**Calculated minimum direct gap, mean nearest-neighbour distance and minimum optical phonon frequency for crystals that contain oxygen**

For 9 crystals that contain oxygen, the table reports the minimum direct gap, mean nearest-neighbour distance and minimum optical phonon frequency. These are calculated values: SIESTA 5.4.2 was used with vdW-DF throughout.

```
crystal                    minimum direct gap (eV)  mean nearest-neighbour distance (Å)  min. optical phonon at Γ (cm⁻¹)
ZrPb2O4 (I4/mmm)                              2.04                               2.2140                           −90.00
SrTiO3 (cubic perovskite)                     2.19                               2.1530                          −172.26
SrTiO3 (I4/mcm)                               1.84                               2.1377                          −162.74
Ca2ZrO4 (I4/mmm)                              3.41                               2.1185                          −118.87
Zr3HfO8 (P-4m2)                               4.02                               2.0873                           −44.35
Li2TaNbO6 (R-3)                               2.82                               2.0158                          −139.24
TiO2 (P4_2/mnm)                               1.75                               1.9763                          −130.48
W3MoO12 (Pmmm)                                0.29                               1.9234                          −389.74
NaReO4 (I4_1/amd)                             3.81                               1.8635                           −57.47
```

The minimum optical phonon frequency ranges from −389.74 cm⁻¹ for W3MoO12 to −44.35 cm⁻¹ for Zr3HfO8. Looking at the minimum direct gap and the minimum optical phonon frequency side by side, the two tend to rise together. SrTiO3 (cubic perovskite) and TiO2 go against this tendency. The minimum direct gap of SrTiO3 (cubic perovskite) (2.19 eV) is larger than that of TiO2 (1.75 eV), yet its minimum optical phonon frequency (−172.26 cm⁻¹) is lower than the minimum optical phonon frequency of TiO2 (−130.48 cm⁻¹). Another case is Li2TaNbO6, whose minimum direct gap of 2.82 eV is larger than the 2.04 eV of ZrPb2O4, while its minimum optical phonon frequency, −139.24 cm⁻¹, is lower than the −90.00 cm⁻¹ of ZrPb2O4. If the table is split into the 3 crystals that contain zirconium and the rest, the mean minimum optical phonon frequency is −84.41 cm⁻¹ for the first group and −175.32 cm⁻¹ for the second. Where a phonon frequency is listed with a minus sign, the frequency is imaginary. A structure with such a mode is not stable in the form shown here.